### Lattice parameter a and minimum direct gap of crystals of space group P3m1 that contain arsenic

This table covers 6 crystals of space group P3m1 that contain arsenic. Listed are lattice parameter a and minimum direct gap, calculated at the revPBE level with GPAW.

```
crystal     a (Å)  minimum direct gap (eV)
B2SbAs     3.5713                      0.9
Ga5InAsP5  4.0174                      0.7
Al2InAs3   4.1815                      0.6
Ga3As2P    4.0385                      0.4
Ga3AlAs4   4.0887                      0.4
Al2SbAs    4.2417                      0.3
```

Lattice parameter a and minimum direct gap tend to move in opposite directions: where lattice parameter a is larger, minimum direct gap is usually smaller. Al2InAs3 and Ga3As2P do not fit this pattern. Lattice parameter a is larger for Al2InAs3 (4.1815 Å against 4.0385 Å), while its minimum direct gap is larger (0.6 eV against 0.4 eV).